This page collects calculated density of states near the Fermi level, formation energy, density and mean nearest-neighbour distance for 8 crystals of space group P-6m2 that contain rhodium. The calculations used r2SCAN in the unnamed plane-wave code.

```
crystal  DOS within 0.2 eV of the Fermi level (states/eV per atom)  formation energy (eV/atom)  density (g/cm³)  mean nearest-neighbour distance (Å)
AlCu6Rh                                                       0.35                     -0.0909             8.77                                2.562
Cu6PtRh                                                       0.52                     -0.0433            11.44                                2.563
TiAl2Rh                                                       0.74                     -0.5537             5.58                                2.609
RhRu3                                                         0.81                     -0.0094            12.44                                2.631
Al6RhIr                                                       0.25                     -0.5628             6.66                                2.667
Rh9Mo                                                         1.41                     -0.0075            12.19                                2.670
Pt6RhIr                                                       1.75                      0.1047            20.21                                2.715
Ag6RhIr                                                       0.78                      0.3315            11.94                                2.825
```

Ag6RhIr has the largest mean nearest-neighbour distance here (2.825 Å). AlCu6Rh has the smallest (2.562 Å). On the whole, the mean nearest-neighbour distance is larger in crystals whose formation energy is higher. The tendency does not hold for Cu6PtRh compared with Al6RhIr. Cu6PtRh has the higher formation energy, -0.0433 eV/atom against -0.5628 eV/atom. Its mean nearest-neighbour distance of 2.563 Å is still smaller than the 2.667 Å of Al6RhIr.